Calculated formation energy, maximum atomic spin moment and band gap of crystals of space group Cm that contain oxygen

All values below come from PBE calculations in VASP and give the formation energy, maximum atomic spin moment and band gap of 12 crystals of space group Cm that contain oxygen.

| crystal | formation energy (eV/atom) | max. spin moment of an atom (μB) | band gap (eV) |
|---|---|---|---|
| Ti2BiSbO6 | −2.0107 | 0.65 | 0.000 |
| MgZn2CuO4 | −1.4546 | 0.59 | 0.000 |
| Mg2Zn2CdCuO6 | −1.5654 | 0.58 | 0.000 |
| MgCdCo4O6 | −1.0348 | 2.53 | 0.000 |
| Al3In2CuO8 | −2.1254 | 0.09 | 0.000 |
| Zn5CuO6 | −1.2417 | 0.57 | 0.000 |
| ZnCdNi2O4 | −0.7882 | 1.55 | 0.000 |
| Fe2BiSbO6 | −1.1981 | 3.92 | 0.000 |
| Ta2VMoO8 | −2.3753 | 1.97 | 0.000 |
| MgCdCu4O6 | −0.8489 | 0.28 | 0.000 |
| MgCd2Co3O6 | −1.0751 | 2.54 | 0.000 |
| MnSnSbAsO8 | −1.2971 | 4.29 | 0.000 |

The formation energy is highest for ZnCdNi2O4, at −0.7882 eV/atom, and lowest for Ta2VMoO8, at −2.3753 eV/atom. Knowing the maximum atomic spin moment of a crystal here says little about its formation energy. The mean formation energy is −1.0625 eV/atom for the 5 crystals that contain cadmium and −1.6718 eV/atom for all others.